This section turns to 10 point defects in crystals that contain sulfur, whose maximum shift of a host atom and outward shift of the neighbours were computed with r2SCAN+D3(BJ) as implemented in VASP and are listed in the table that follows.

```
crystal    crystal structure                                      defect  max. shift of a host atom (Å)  mean outward shift of neighbours (Å)
TiMoS4                 P-6m2         Ti-on-Mo antisite, cell of 24 atoms                           0.02                                -0.001
Hf3TiS8                 P2/m  Hf vacancy (site 3 of 3), cell of 23 atoms                           0.03                                -0.018
TaWSe2S2                P3m1          Ta-on-W antisite, cell of 24 atoms                           0.03                                 0.025
Mo2Se3S                 P3m1  Se vacancy (site 3 of 3), cell of 23 atoms                           0.04                                -0.040
WSeS                   P-3m1   S vacancy (site 2 of 2), cell of 35 atoms                           0.05                                -0.026
NbMoSe2S2              P-6m2          S-on-Se antisite, cell of 24 atoms                           0.06                                -0.026
W2Se3S                  C2/m  Se vacancy (site 3 of 3), cell of 23 atoms                           0.09                                -0.070
TiMoSeS3                P3m1          S-on-Mo antisite, cell of 24 atoms                           0.13                                 0.085
HfSeS                     Cm  Se vacancy (site 3 of 3), cell of 26 atoms                           0.31                                 0.306
Nb2PdS3O3                 Cm   O vacancy (site 2 of 3), cell of 26 atoms                           0.31                                -0.031
```

In this table, the outward shift of the neighbours and the maximum shift of a host atom do not appear to be related in any clear way.